## Table of lattice parameter a, Debye temperature and shear modulus for crystals of the Cu3Au type that contain nickel

Listed below are 7 crystals of the Cu3Au type that contain nickel. Their lattice parameter a, Debye temperature and shear modulus were calculated in GPAW 26.7.0 with PBE.

```
crystal  a (Å)  elastic Debye temperature (K)  shear modulus (GPa)
Ni3Si     3.51                            552               106.13
FeNi3     3.55                            500                97.87
MnNi3     3.57                            494                95.02
Ni3Ge     3.58                            459                87.29
Al3Ni     3.85                            411                35.94
Ni3Pt     3.65                            392                92.74
NiCu3     3.60                            352                50.45
```

Ni3Si tops the table in Debye temperature with 552 K, and NiCu3 comes last with 352 K. Crystals with a larger lattice parameter a mostly have a lower Debye temperature. Al3Ni and NiCu3 go against this. Al3Ni has the larger lattice parameter a (3.85 Å against 3.60 Å) but a higher Debye temperature (411 K against 352 K).